## Tabulated volume per atom and density of elemental crystals

Listed below are 9 elemental crystals together with their volume per atom and density, as calculated with PW91 using VASP.

```
crystal,structure,volume per atom (Å³),density (g/cm³)
Ni,fcc,10.9,8.9
Au,fcc,18.1,18.1
As,Pm-3m,20.4,6.1
Zr,bcc,22.7,6.7
Mg,bcc,22.7,1.8
Ge,diamond,23.8,5.1
Ge,P6_3/mmc,23.9,5.0
Te,R-3m,33.0,6.4
Ca,bcc,41.9,1.6
```

The table shows a tendency for the volume per atom to be smaller in crystals whose density is higher. One counterexample is Te, whose density of 6.4 g/cm³ is higher than that of Mg (1.8 g/cm³). Its volume per atom of 33.0 Å³ is nevertheless larger than the 22.7 Å³ found for Mg. Although Te has the larger volume per atom, it is the denser of the two, because its atoms are heavier on average: 127.6 u against 24.3 u for Mg. The density ranges from 1.6 g/cm³ for Ca to 18.1 g/cm³ for Au.